**Calculated defect formation energy and maximum shift of a host atom of point defects in crystals that contain silicon**

The table below lists defect formation energy and maximum shift of a host atom for 11 point defects in crystals that contain silicon, all calculated with PET-MAD-S 1.6 in UPET.

```
crystal,crystal structure,defect,defect formation energy (eV),max. shift of a host atom (Å)
TaSiC2,P3m1,"C vacancy (next to 4 Ta), cell of 31 atoms",1.4,0.202
CoSi2,fluorite,"B interstitial, cell of 49 atoms",1.5,1.958
Si5C,I-4m2,"C vacancy, cell of 29 atoms",2.5,0.324
Ti3TaSi2Ge2,Pmmm,"Ti-on-Ta antisite, cell of 32 atoms",-0.9,0.030
YNbSi4,Amm2,"C interstitial, cell of 31 atoms",2.2,0.254
Ti3MoSi4,Pmmm,"Mo-on-Ti antisite (site 3 of 3), −1.5% biaxial strain in the (010) plane, cell of 32 atoms",1.2,0.195
TiSiC2,P6_3mc,"Si-on-C antisite (next to 3 Si and 1 Ti), cell of 32 atoms",2.7,0.589
Ti3Pd3Pt2Si8,Pm,"Pt-on-Pd antisite (6-fold site), cell of 32 atoms",-0.4,0.113
SiGeSnN4,Pm,"Si-on-Ge antisite (site 2 of 2), cell of 28 atoms",-2.5,0.130
Si13Ge3,Cm,"H interstitial, cell of 33 atoms",1.3,0.460
Si2Ge9Sn,P3m1,"Sn-on-Si antisite (site 1 of 2), cell of 36 atoms",0.0,0.186
```

Crystals with a higher defect formation energy tend to have a larger maximum shift of a host atom as well. Against the trend, the C vacancy in Si5C combines a higher defect formation energy than the B interstitial in CoSi2 (2.5 eV versus 1.5 eV) with a smaller maximum shift of a host atom (0.324 Å versus 1.958 Å).

Each defect is neutral, and its energy assumes that atoms are exchanged with the pure elements.